r2SCAN+rVV10 calculations in VASP supply the band gap, mean nearest-neighbour distance and interlayer binding energy for the 8 sheets that contain selenium of this table.

| crystal | form | band gap (eV) | mean nearest-neighbour distance (Å) | binding energy of the two layers (J/m²) |
|---|---|---|---|---|
| GeSb2Se4 | parallel, Se over Ge | 0.00 | 2.76 | 0.29 |
| TaSe2 | turned 180°, Se over a hollow | 0.00 | 2.60 | 0.34 |
| BiSbTe2Se | turned 180°, Te over Te | 0.78 | 3.01 | 0.17 |
| PtSeS | turned 180°, Se over S | 1.09 | 2.44 | 0.17 |
| PtSe2 | parallel, Se over Se | 1.21 | 2.51 | 0.18 |
| ZrSeS | turned 180°, S over Zr | 0.95 | 2.61 | 0.26 |
| InSe | parallel, Se over Se | 1.67 | 2.64 | 0.13 |
| Ge2BiSbSe5 | parallel, Se over Se | 0.69 | 2.80 | 0.18 |

TaSe2 has the highest interlayer binding energy in the table (0.34 J/m²). The lowest belongs to InSe (0.13 J/m²). The band gap mostly falls as the interlayer binding energy rises across the table. One exception is PtSe2. It has a higher interlayer binding energy than BiSbTe2Se, 0.18 J/m² against 0.17 J/m², but a larger band gap, 1.21 eV against 0.78 eV.